This table gathers the minimum direct gap, density and volume per atom of 15 crystals that contain oxygen, all computed at the LDA+U level with Quantum ESPRESSO.

| crystal | minimum direct gap (eV) | density (g/cm³) | volume per atom (Å³) |
|---|---|---|---|
| TiGeO4 (Cmmm) | 1.489 | 5.2 | 9.8 |
| KLaTi2O6 (Amm2) | 2.325 | 5.3 | 11.6 |
| MgZnO2 (P4/mmm) | 3.192 | 5.5 | 9.2 |
| Mg5CdO6 (P-6m2) | 1.727 | 3.9 | 11.6 |
| ZnGeO2 (Cmmm) | 0.784 | 4.9 | 14.3 |
| Ba2TiSiO6 (Fm-3m) | 2.559 | 6.5 | 11.4 |
| ZnO (wurtzite) | 1.214 | 5.9 | 11.5 |
| MgZn3O4 (Pm) | 1.807 | 5.1 | 11.5 |
| Mg2SiO4 (spinel) | 5.325 | 3.7 | 9.1 |
| KLaTi2O6 (Fm-3m) | 2.012 | 5.3 | 11.5 |
| Mg3ZnO4 (Pm-3m) | 3.718 | 4.6 | 9.1 |
| MgZnO2 (P3m1) | 2.208 | 4.4 | 11.5 |
| CaTiO3 (cubic perovskite) | 2.610 | 4.1 | 11.1 |
| CaTiO3 (Pnma) | 2.674 | 4.2 | 10.8 |
| Zn2SiO4 (spinel) | 3.104 | 5.6 | 9.4 |

Of all the entries, Mg2SiO4 shows the largest minimum direct gap and ZnGeO2 the smallest: 5.325 eV against 0.784 eV. Broadly speaking, volume per atom and minimum direct gap move in opposite directions in this table.

The tendency does not hold everywhere. For KLaTi2O6 (Amm2), the volume per atom is 11.6 Å³, above the 9.8 Å³ of TiGeO4, but the minimum direct gap of KLaTi2O6 (Amm2), 2.325 eV, is larger than that of TiGeO4, 1.489 eV. Similar volumes per atom of 9.2 Å³ and 9.1 Å³ conceal a clear difference in minimum direct gap between MgZnO2 (P4/mmm) and Mg2SiO4: 3.192 eV compared with 5.325 eV. The 3 crystals that contain silicon have a mean minimum direct gap of 3.663 eV, the others one of 2.147 eV.